The table lists the density of states near the Fermi level, lattice parameter a and Fermi velocity of 12 crystals of space group F-43m that contain ruthenium, calculated with PBEsol in GPAW 26.7.0.

```
crystal   DOS within 0.2 eV of the Fermi level (states/eV per atom)  a (Å)  mean Fermi velocity (×10⁵ m/s)
AlAgPtRu                                                        0.9  6.162                           3.258
MnNiRuGe                                                        0.8  5.864                           2.840
AlNiRuW                                                         0.7  5.962                           2.944
MgZrInRu                                                        0.7  6.612                           3.846
AlAgRhRu                                                        1.2  6.115                           2.883
AlCoAgRu                                                        1.1  6.016                           2.539
MgZrAlRu                                                        0.7  6.450                           3.389
CoNi2Ru                                                         1.6  5.681                           1.647
AlNiAgRu                                                        1.1  6.014                           2.502
AlCoCuRu                                                        1.2  5.796                           2.715
AlCoNiRu                                                        1.0  5.755                           1.888
TaRuWMo                                                         0.8  6.274                           3.962
```

Among these crystals, the lattice parameter a is largest for MgZrInRu (6.612 Å) and smallest for CoNi2Ru (5.681 Å). Crystals with a larger lattice parameter a tend to have a higher Fermi velocity as well. One departure from this trend concerns AlCoAgRu and MnNiRuGe. Although the lattice parameter a of AlCoAgRu is larger (6.016 Å versus 5.864 Å), its Fermi velocity is lower (2.539 ×10⁵ m/s versus 2.840 ×10⁵ m/s). AlNiAgRu and AlCoCuRu also break the trend: the lattice parameter a of AlNiAgRu is larger, at 6.014 Å compared with 5.796 Å, yet its Fermi velocity is lower, at 2.502 ×10⁵ m/s compared with 2.715 ×10⁵ m/s. Of the crystals listed, 4 contain cobalt. Their lattice parameter a averages 5.812 Å, that of the others 6.182 Å.